# Density, volume per atom and density of states near the Fermi level for a set of crystals of two elements

The table lists 8 crystals of two elements together with their density, volume per atom and density of states near the Fermi level, calculated with PBE in Quantum ESPRESSO.

| crystal | structure | density (g/cm³) | volume per atom (Å³) | DOS within 0.2 eV of the Fermi level (states/eV per atom) |
|---|---|---|---|---|
| NiCu7 | Im-3m | 8.869 | 11.78 | 0.4 |
| AlP | WC type | 2.856 | 16.85 | 0.3 |
| TaMo4 | Fmmm | 11.549 | 16.24 | 0.5 |
| SrIr2 | cubic Laves | 13.500 | 19.35 | 1.1 |
| Nb2C | CdI2 type | 7.723 | 14.18 | 0.4 |
| TiGa | P4/mmm | 6.208 | 15.73 | 0.7 |
| NaP | P4/mmm | 2.525 | 17.75 | 0.3 |
| Mg4Pd | Ccce | 3.017 | 22.42 | 0.4 |

For the crystals in the table, the volume per atom does not follow the density in any evident way. The relation used here is density = mean atomic mass / volume per atom. A mass in u divided by a volume in Å³ yields g/cm³ after multiplication by 1.6605. With respect to the volume per atom, the extremes are Mg4Pd at 22.42 Å³ and NiCu7 at 11.78 Å³.

It is common for PBE to overestimate volumes slightly, which leads to densities that are slightly too low.